# Results for crystals of two elements: minimum optical phonon frequency, maximum zone-centre phonon frequency without LO shift and elastic constant C33

Below you will find minimum optical phonon frequency, maximum zone-centre phonon frequency without LO shift and elastic constant C33 of 11 crystals of two elements. The numbers come from PET-MAD-S 1.6 calculations run in UPET 0.3.1.

| crystal | structure | min. optical phonon at Γ (cm⁻¹) | max. phonon at Γ, no LO shift (cm⁻¹) | C33 (GPa) |
|---|---|---|---|---|
| TaB2 | P6/mmm | 419.1 | 831 | 405 |
| YB2 | P6/mmm | 323.5 | 584 | 305 |
| TaAl | P4/mmm | 221.2 | 288 | 179 |
| Ti4Al3 | P6/mmm | 154.6 | 489 | 210 |
| AlMo3 | P4/mmm | 149.4 | 326 | 261 |
| Li5Sb | R32 | 116.0 | 379 | 47 |
| Ge3N4 | P6_3/m | 105.9 | 899 | 416 |
| TiCu | R-3m | 101.2 | 264 | 261 |
| TaRu11 | R32 | 99.6 | 233 | 515 |
| Pt4Ru | I4/mmm | 55.7 | 217 | 313 |
| Pb4P | I4/mmm | −37.1 | 125 | 34 |

The highest minimum optical phonon frequency in the table belongs to TaB2, at 419.1 cm⁻¹, and the lowest to Pb4P, at −37.1 cm⁻¹. Sorting by maximum zone-centre phonon frequency without LO shift mostly sorts by minimum optical phonon frequency as well: crystals with a higher maximum zone-centre phonon frequency without LO shift generally show a higher minimum optical phonon frequency. Ge3N4 and TaAl are a case where it does not hold. Ge3N4 has 899 cm⁻¹ for maximum zone-centre phonon frequency without LO shift and TaAl has 288 cm⁻¹, yet the minimum optical phonon frequency of Ge3N4 is lower, at 105.9 cm⁻¹ against 221.2 cm⁻¹. Taking the 3 crystals that contain tantalum as one group, their mean minimum optical phonon frequency is 246.6 cm⁻¹, while the rest of the table averages 121.2 cm⁻¹. When reading the table, treat any frequency listed as negative as imaginary. That tells us the structure would not stay in this form.